**Results for crystals that contain tellurium: Poisson's ratio, transverse speed of sound, longitudinal speed of sound and density**

The Poisson's ratio, transverse speed of sound, longitudinal speed of sound and density given here for 9 crystals that contain tellurium were obtained by calculation, with PET-MAD-S 1.6 as the method and UPET as the code.

```json
[
  {"crystal": "MgTiCu2Te4", "structure": "I-4", "Poisson's ratio": 0.40, "transverse speed of sound (km/s)": 1.47, "longitudinal speed of sound (km/s)": 3.558, "density (g/cm³)": 5.129},
  {"crystal": "Hg3SnTe2Se2", "structure": "Pmmm", "Poisson's ratio": 0.35, "transverse speed of sound (km/s)": 1.41, "longitudinal speed of sound (km/s)": 2.962, "density (g/cm³)": 8.731},
  {"crystal": "AlAgTe2O8", "structure": "P2/c", "Poisson's ratio": 0.33, "transverse speed of sound (km/s)": 2.78, "longitudinal speed of sound (km/s)": 5.478, "density (g/cm³)": 6.149},
  {"crystal": "IrTeSe", "structure": "Pmn2_1", "Poisson's ratio": 0.31, "transverse speed of sound (km/s)": 2.14, "longitudinal speed of sound (km/s)": 4.092, "density (g/cm³)": 10.052},
  {"crystal": "Zn5HgTe3S3", "structure": "P3m1", "Poisson's ratio": 0.31, "transverse speed of sound (km/s)": 2.10, "longitudinal speed of sound (km/s)": 3.981, "density (g/cm³)": 5.559},
  {"crystal": "Al2GaCd3Sb3Te3", "structure": "Cm", "Poisson's ratio": 0.30, "transverse speed of sound (km/s)": 1.97, "longitudinal speed of sound (km/s)": 3.666, "density (g/cm³)": 5.218},
  {"crystal": "Zn5Te4S", "structure": "R3m", "Poisson's ratio": 0.28, "transverse speed of sound (km/s)": 2.18, "longitudinal speed of sound (km/s)": 3.962, "density (g/cm³)": 5.408},
  {"crystal": "Mg5Te4S", "structure": "I4/mmm", "Poisson's ratio": 0.22, "transverse speed of sound (km/s)": 2.62, "longitudinal speed of sound (km/s)": 4.383, "density (g/cm³)": 4.442},
  {"crystal": "TeO3", "structure": "R-3c", "Poisson's ratio": 0.13, "transverse speed of sound (km/s)": 4.15, "longitudinal speed of sound (km/s)": 6.394, "density (g/cm³)": 6.310}
]
```

The highest density in this set belongs to IrTeSe (10.052 g/cm³), and the lowest density belongs to Mg5Te4S (4.442 g/cm³). The values for Poisson's ratio and density appear unrelated in this table. For the 3 entries that contain sulfur, the density averages 5.136 g/cm³, compared with 6.931 g/cm³ for all other entries.